Calculated minimum direct gap, Debye temperature, electronic permittivity and static permittivity of crystals of space group C2/m

The data set covers 7 crystals of space group C2/m. For each of them the minimum direct gap, Debye temperature, electronic permittivity and static permittivity were calculated in the unnamed code with PBE, and the results are listed in the table.

```
crystal     minimum direct gap (eV)  elastic Debye temperature (K)  electronic relative permittivity  static relative permittivity
Sc4GaN5                       1.302                         766.48                             10.31                         62.76
Sc4InN5                       1.371                         729.07                              9.88                         51.00
Sr2SiN2Cl2                    3.095                         262.71                              3.54                         12.79
Sc4In3N7                      1.714                         617.72                              9.62                         50.35
Sc4AlN5                       1.336                         879.35                             10.20                         53.26
Ba2SiN2Cl2                    2.998                         210.36                              3.50                         10.41
Sc2AlN3                       0.513                         913.19                              9.05                         45.38
```

- The minimum direct gaps and Debye temperatures in the table broadly move in opposite directions, so that a crystal with a larger minimum direct gap usually has a lower Debye temperature.
- An example that runs the other way is Sr2SiN2Cl2, whose minimum direct gap of 3.095 eV is larger than the 2.998 eV of Ba2SiN2Cl2, while its Debye temperature, 262.71 K, is higher than the 210.36 K found for Ba2SiN2Cl2.
- The Debye temperature ranges from 210.36 K for Ba2SiN2Cl2 up to 913.19 K for Sc2AlN3.
- In the series Sc4AlN5 879.35 K, Sc4GaN5 766.48 K, Sc4InN5 729.07 K, where only one element changes as it moves down its group, the Debye temperature falls at every step.